Computed band gaps for crystals with the wurtzite structure that contain sulfur

We calculated the band gaps of 6 crystals with the wurtzite structure that contain sulfur using PBE as implemented in FLEUR. The table below collects the values. The atomic positions and cells came from an earlier relaxation with PBEsol. Unlike the other columns, the mean atomic mass required no calculation beyond the formula.

| crystal | mean atomic mass (u) | band gap (eV) |
|---|---|---|
| LuS | 103.52 | 0.0 |
| CdS | 72.23 | 1.2 |
| MgS | 28.18 | 3.5 |
| BeS | 20.54 | 3.6 |
| ZnS | 48.72 | 2.3 |
| HgS | 116.33 | 0.0 |

Crystals with a larger band gap mostly had a lower mean atomic mass. Where only one element changed, moving down its group, the band gap went down steadily: ZnS 2.3 eV, CdS 1.2 eV, HgS 0.0 eV.